The transverse speed of sound, minimum optical phonon frequency and longitudinal speed of sound shown here were obtained from SevenNet-0 calculations in SevenNet 0.13.0 for 7 crystals that contain silver.

| crystal | transverse speed of sound (km/s) | min. optical phonon at Γ (cm⁻¹) | longitudinal speed of sound (km/s) |
|---|---|---|---|
| Cu3Ag9Sn4 (Pm) | 1.113 | 27.02 | 3.21 |
| HfAg3 (Cu3Au type) | 1.579 | 97.55 | 3.53 |
| Ni2CuAg3Sn2 (P-4m2) | 1.239 | 49.35 | 3.59 |
| Ti2CuAg (P3m1) | 1.585 | 66.91 | 4.41 |
| LuAg2RuO4 (C2/m) | 1.882 | 60.60 | 4.51 |
| Co2CuAg (P-6m2) | 2.303 | 52.96 | 4.80 |
| Al4NiAgRu2 (R-3m) | 2.256 | 84.37 | 5.34 |

Crystals with a higher longitudinal speed of sound tended to have a higher transverse speed of sound as well. Ni2CuAg3Sn2 and HfAg3 went against this. With 3.59 km/s, Ni2CuAg3Sn2 had a higher longitudinal speed of sound than HfAg3, which had 3.53 km/s. Even so, the transverse speed of sound of Ni2CuAg3Sn2, 1.239 km/s, was lower than that of HfAg3, 1.579 km/s. At the top end, the transverse speed of sound of Co2CuAg was 2.303 km/s. At the bottom end was Cu3Ag9Sn4, with a transverse speed of sound of 1.113 km/s.